Below we give the Debye temperature, bulk modulus and Poisson's ratio for 18 crystals that contain tin, as calculated with PET-OMat-S in UPET. We obtain the mean atomic mass from the chemical formula, not from the calculations.

| crystal | structure | mean atomic mass (u) | elastic Debye temperature (K) | bulk modulus (GPa) | Poisson's ratio |
|---|---|---|---|---|---|
| SnSiO4 | C222_1 | 35 | 284.9 | 12.8 | 0.031 |
| Si9Ge2Sn | Cm | 43 | 467.4 | 76.0 | 0.224 |
| Si8Ge3Sn | Cm | 47 | 441.2 | 73.6 | 0.226 |
| Ge3Sn | Cm | 84 | 276.9 | 49.1 | 0.226 |
| Si2GeSn5 | I-42m | 90 | 253.9 | 43.8 | 0.233 |
| Si5Sn | C2/m | 43 | 457.0 | 75.2 | 0.234 |
| Si5Sn | P3m1 | 43 | 451.2 | 73.6 | 0.235 |
| SiSn | I2_12_12_1 | 73 | 300.1 | 53.4 | 0.242 |
| MgSnN2 | P3m1 | 43 | 473.7 | 111.3 | 0.273 |
| BaSnS2 | R-3m | 80 | 247.2 | 45.2 | 0.275 |
| Mg2SnO4 | Pbam | 33 | 544.6 | 128.2 | 0.282 |
| ZnSn3S4 | Pm-3m | 69 | 267.6 | 56.0 | 0.299 |
| ZnNiSn2 | P-3m1 | 90 | 248.9 | 74.4 | 0.317 |
| Cr3Sn | P6_3/mmc | 69 | 372.6 | 148.1 | 0.325 |
| CuPdSn8 | C222 | 112 | 165.4 | 46.6 | 0.349 |
| CuAgSn2 | P-3m1 | 102 | 179.3 | 59.0 | 0.366 |
| Co2CuAg3Sn2 | P-4m2 | 93 | 213.1 | 99.6 | 0.387 |
| CaCoNiSn2 | I-4m2 | 79 | 144.6 | 66.3 | 0.437 |

The Debye temperature and the mean atomic mass run in opposite directions: where the Debye temperature is higher, the mean atomic mass is usually lower. Compared with CaCoNiSn2, Si2GeSn5 has a higher Debye temperature (253.9 K against 144.6 K), yet a higher mean atomic mass (90 u against 79 u), contrary to the trend. The 3 crystals that contain copper have a mean Debye temperature of 185.9 K, and the remaining ones a mean Debye temperature of 348.8 K.